Below are 8 crystals of space group P3m1. Their maximum atomic spin moments come from calculations with PBE in FLEUR MaX-R8.1. Before these calculations, the structures had been relaxed with a different method, PBEsol. Unlike the other columns, the mean atomic mass is not calculated. It is taken from the formula.

| crystal | max. spin moment of an atom (μB) | mean atomic mass (u) |
|---|---|---|
| CoIrRu | 1.37 | 117 |
| NiCuIr | 0.43 | 105 |
| FeCo3Pt2 | 2.87 | 104 |
| MnCrBiP | 2.43 | 87 |
| Co7Pd2Sn3 | 1.71 | 82 |
| MnHgS2 | 4.23 | 80 |
| CoNi4Cu2Pt | 1.77 | 77 |
| MnZnSe2 | 4.24 | 70 |

In the table, the maximum atomic spin moment ranges from 0.43 μB for NiCuIr to 4.24 μB for MnZnSe2. So MnZnSe2 has the largest maximum atomic spin moment and NiCuIr the smallest maximum atomic spin moment. Crystals with a larger maximum atomic spin moment mostly have a lower mean atomic mass. This is a trend, not a strict rule. FeCo3Pt2 and Co7Pd2Sn3 go against this trend. The maximum atomic spin moment of FeCo3Pt2 is larger (2.87 μB against 1.71 μB). But its mean atomic mass is higher (104 u against 82 u). 3 crystals in the table contain manganese. Their mean maximum atomic spin moment is 3.63 μB. The other crystals have a mean maximum atomic spin moment of 1.63 μB.